# Calculated values of band gaps for crystals with the wurtzite structure

For 12 crystals with the wurtzite structure, the table gives the band gaps as we calculate them with PW91, using FLEUR. A relaxation with PBE provides the crystal structures for these calculations. The mean atomic mass does not come from the calculations: it follows from the formula.

```
crystal	mean atomic mass (u)	band gap (eV)
AlN	20.5	4.08
CdS	72.2	1.07
WN	98.9	0.00
SiGe	50.4	0.36
ZnS	48.7	2.04
GaP	50.3	1.26
SnC	65.4	0.78
WC	97.9	0.00
GaN	41.9	1.72
GeSn	95.7	0.00
NbAs	83.9	0.00
AlP	29.0	1.97
```

The mean band gap comes to 1.93 eV for the 3 crystals that contain nitrogen and to 0.83 eV for the others. As a tendency, the table pairs a larger band gap with a lower mean atomic mass. The tendency does not hold for CdS and SiGe. Although CdS has the larger band gap of the two, 1.07 eV against 0.36 eV, its mean atomic mass of 72.2 u is higher than the 50.4 u of SiGe.

Band gaps calculated with PW91 usually come out smaller than measured band gaps.